A table of crystals that contain sodium with their maximum atomic spin moment and band gap on the k-point mesh

The values in the table were not taken from experiment but calculated with r2SCAN in VASP: they gave the maximum atomic spin moment and band gap on the k-point mesh of 9 crystals that contain sodium. The calculations started from structures that had been relaxed with PBE+U. Gaps under 0.1 eV are given as zero.

| crystal | structure | max. spin moment of an atom (μB) | gap on the k-point mesh (eV) |
|---|---|---|---|
| NaCrCu4F12 | Cmmm | 2.9 | 0.0 |
| Na4VNi3O8 | R-3m | 1.4 | 0.0 |
| Na4Fe3NiO8 | R-3m | 4.0 | 0.0 |
| Na14Co2O9 | P-3 | 2.6 | 0.5 |
| NaVSi2O6 | C2/c | 1.8 | 1.0 |
| NaTi3CoO8 | Cm | 2.9 | 1.1 |
| Na3Li3MnO4 | P6_3mc | 4.3 | 1.8 |
| Na2Fe2O3F2 | C2/m | 3.9 | 2.2 |
| NaTaNiO4 | P4_322 | 1.7 | 2.9 |

Of all entries, Na3Li3MnO4 had the largest maximum atomic spin moment (4.3 μB) and Na4VNi3O8 the smallest maximum atomic spin moment (1.4 μB). Knowing the maximum atomic spin moment of a crystal in this set did not tell us much about its band gap on the k-point mesh.

Calculations of this kind did not show whether all of these crystals can be made, and some of them exist only on paper.